Table of surface energy and mean nearest-neighbour distance for films with (100) faces

The following 20 films with (100) faces were calculated with SevenNet-l3i5, using SevenNet 0.13.0. For each crystal the table shows the surface energy and mean nearest-neighbour distance.

| crystal | crystal structure | film | surface energy (J/m²) | mean nearest-neighbour distance (Å) |
|---|---|---|---|---|
| CdSO4(100) | Pmn2_1 | 6.6 Å | 0.315 | 1.61 |
| ZrSiO4(100) | I4_1/amd | 9.9 Å | 0.833 | 1.73 |
| TiO2(100) | C2/m | 11.7 Å | 0.690 | 1.85 |
| NbNO(100) | I4_1md | 7.8 Å | 0.638 | 1.93 |
| MnCoB2(100) | Pmn2_1 | 9.1 Å | 2.635 | 1.94 |
| HfTiN(100) | Pmn2_1 | 6.2 Å | 1.576 | 2.04 |
| CoAuSi2(100) | Pmn2_1 | 3.5 Å | 0.961 | 2.27 |
| CaCo2P2(100) | I4/mmm | 7.6 Å | 1.119 | 2.28 |
| Al2Ga3AsP4(100) | Imm2 | 3.9 Å | 0.625 | 2.33 |
| NiPtGe2(100) | Pmn2_1 | 5.4 Å | 1.031 | 2.41 |
| BaFe2AsP(100) | I4mm | 5.8 Å | 0.974 | 2.42 |
| MnGaNi2(100) | I4/mmm | 3.7 Å | 1.516 | 2.46 |
| Ni5Pt(100) | C2/m | 12.2 Å | 2.205 | 2.50 |
| Cu2SiTe3(100) | Imm2 | 8.4 Å | 0.183 | 2.52 |
| NbNi3(100) | I4/mmm | 7.2 Å | 1.923 | 2.52 |
| AlGaAg2As2I2(100) | C2 | 9.2 Å | 0.343 | 2.54 |
| NiSn(100) | Pnma | 8.8 Å | 0.871 | 2.54 |
| HfSi(100) | Pnma | 6.8 Å | 2.282 | 2.57 |
| TiGa3(100) | I4/mmm | 5.7 Å | 1.220 | 2.72 |
| Li2Mg(100) | Cmcm | 4.9 Å | 0.396 | 2.94 |

Of all the crystals listed, Li2Mg(100) has the largest mean nearest-neighbour distance, at 2.94 Å. The smallest value belongs to CdSO4(100), at 1.61 Å. For this set of crystals, the mean nearest-neighbour distance does not follow the surface energy in any obvious way.